For 12 crystals of two elements, the volume per atom, density, elastic constant C13 and elastic constant C11 were obtained from MACE-MPA-0 calculations carried out with MACE, and the results are collected in the following table.

| crystal | structure | volume per atom (Å³) | density (g/cm³) | C13 (GPa) | C11 (GPa) |
|---|---|---|---|---|---|
| TaB2 | I4_1/amd | 9.104 | 12.3 | 179.1 | 580.0 |
| RhPb | P6/mmm | 21.548 | 11.9 | 78.6 | 162.9 |
| Nb2Hg | P6_3/mmc | 18.775 | 11.4 | 91.3 | 218.5 |
| Ti5Ir3 | P4/mmm | 15.121 | 11.2 | 174.8 | 291.5 |
| Pd5Ge2 | R-3m | 15.826 | 10.2 | 107.3 | 169.2 |
| ThCu2 | P6/mmm | 19.707 | 10.1 | 78.6 | 149.6 |
| FeCo6 | R-3m | 11.105 | 8.7 | 84.8 | 311.3 |
| FeNi | P4/mmm | 11.384 | 8.4 | 131.3 | 313.1 |
| NbN | NiAs type | 10.871 | 8.2 | 254.9 | 584.9 |
| TiCu | NiAs type | 16.654 | 5.6 | 78.2 | 97.1 |
| Si3Sn | P-4m2 | 23.977 | 3.5 | 59.3 | 119.9 |
| LiC | I4_1/acd | 11.806 | 1.3 | 25.6 | 90.3 |

A higher elastic constant C13 is usually accompanied by a higher elastic constant C11 in this table. Not every crystal fits. Pd5Ge2 has a higher elastic constant C13 than FeCo6 (107.3 GPa against 84.8 GPa), but a lower elastic constant C11 (169.2 GPa against 311.3 GPa). At the upper end of the range of elastic constants C13 stands NbN with 254.9 GPa, and at the lower end LiC with 25.6 GPa.